**Minimum direct gap and formation energy of crystals that contain indium from calculation**

I ran PBEsol calculations in VASP for 6 crystals that contain indium, and the table gives the minimum direct gap and formation energy that came out of them. The mean atomic mass is not a result of the calculations. It follows from the formula.

\begin{tabular}{lrrr}
\hline
crystal & minimum direct gap (eV) & formation energy (eV/atom) & mean atomic mass (u) \\
\hline
Sc2GaInN4 (I4/mmm) & 0.7 & -0.973 & 41.31 \\
AlGaIn6P8 (Pm) & 0.7 & -0.245 & 64.59 \\
InAlN2 (Pm) & 1.8 & -0.474 & 42.45 \\
KMg2InS4 (I-42m) & 2.3 & -1.102 & 41.35 \\
LiInF4 (Pbcn) & 4.1 & -2.682 & 32.96 \\
Cs3RbLi2In2F12 (R3m) & 5.4 & -2.771 & 47.78 \\
\hline
\end{tabular}

On the whole, the minimum direct gap is smaller where the formation energy is higher, though not in every case. The tendency does not hold for InAlN2 and Sc2GaInN4. The formation energy of InAlN2 is −0.474 eV/atom and that of Sc2GaInN4 is −0.973 eV/atom, but the minimum direct gap of InAlN2, 1.8 eV, is larger than the 0.7 eV of Sc2GaInN4.